### Calculated work function and density of states near the Fermi level of films that contain titanium

In the table I have put together the work function and density of states near the Fermi level of 17 films that contain titanium. I calculated every value myself in VASP at the PBE level. The atomic positions and cell shapes come from a relaxation that I had done before with PBEsol.

| crystal | crystal structure | film | work function (eV) | DOS within 0.2 eV of the Fermi level (states/eV per atom) |
|---|---|---|---|---|
| Ti2O(10-10) | CdI2 type | 12.8 Å | 3.630 | 1.03 |
| TiCoSi(010) | Pnma | 3.7 Å | 4.395 | 0.89 |
| TiTa2(0001) | P-3m1 | 5.7 Å | 3.807 | 1.36 |
| Ti3Sn(0001) | P6_3/mmc | 7.0 Å | 4.209 | 2.01 |
| TiN(001) | rock salt | 12.6 Å | 2.864 | 0.36 |
| TiNbC2(11-20) | R-3m | 9.3 Å | 3.856 | 0.36 |
| TiSiGe(100) | Fdd2 | 4.9 Å | 4.670 | 0.48 |
| TiPtGe2(100) | Pmn2_1 | 5.5 Å | 4.441 | 0.64 |
| TiPt3(111) | Cu3Au type | 9.0 Å | 5.234 | 0.49 |
| TiMoN2(10-10) | P-3m1 | 12.3 Å | 3.807 | 0.38 |
| Ti2SiGe(010) | P-6m2 | 7.0 Å | 3.416 | 1.07 |
| Ti2CN(110) | P4/mmm | 6.4 Å | 3.452 | 0.31 |
| TiVSi4(110) | F222 | 4.0 Å | 3.955 | 0.68 |
| TiC(110) | rock salt | 9.1 Å | 3.792 | 0.39 |
| TiSi2(100) | Fddd | 5.9 Å | 3.976 | 0.71 |
| TiSe(001) | Pnma | 6.2 Å | 3.927 | 0.99 |
| TiZn3(111) | Cu3Au type | 11.1 Å | 3.833 | 0.82 |

The density of states near the Fermi level and the work function do not seem to be related in any clear way here.